Comparing density and mean nearest-neighbour distance across crystals of space group P3m1 that contain nitrogen

Below are 11 crystals of space group P3m1 that contain nitrogen. Their density and mean nearest-neighbour distance come from calculations with LDA, run in CP2K. The mean atomic mass follows from the formula alone. No calculation of the crystal is needed for it.

\begin{tabular}{lrrr}
\hline
crystal & mean atomic mass (u) & density (g/cm³) & mean nearest-neighbour distance (Å) \\
\hline
Al3B5N8 & 15 & 2.70 & 1.616 \\
Al2GaB3N6 & 20 & 4.09 & 1.649 \\
GaB5As2N4 & 27 & 4.10 & 1.735 \\
InB3As2N2 & 41 & 5.64 & 1.772 \\
Al4InBN6 & 26 & 4.29 & 1.813 \\
AlIn2N3 & 50 & 6.11 & 2.004 \\
CdSiSbN & 69 & 5.66 & 2.054 \\
Ga2AsN & 57 & 5.81 & 2.080 \\
Al2Ga4As3N3 & 50 & 5.20 & 2.084 \\
GaIn5N6 & 61 & 6.90 & 2.090 \\
In8Sb3As4N & 100 & 5.89 & 2.577 \\
\hline
\end{tabular}

On the whole, a larger mean nearest-neighbour distance goes with a higher mean atomic mass in this table. A few crystals may not follow this. The tendency does not hold everywhere. Take Al2Ga4As3N3 and CdSiSbN. The mean nearest-neighbour distance of Al2Ga4As3N3 is 2.084 Å and that of CdSiSbN is 2.054 Å, so Al2Ga4As3N3 has the larger mean nearest-neighbour distance. Even so, the mean atomic mass of Al2Ga4As3N3 is lower than that of CdSiSbN, 50 u compared with 69 u. For the mean nearest-neighbour distance, the two ends of the range are In8Sb3As4N and Al3B5N8. In8Sb3As4N sits at the top with 2.577 Å, and Al3B5N8 sits at the bottom with 1.616 Å.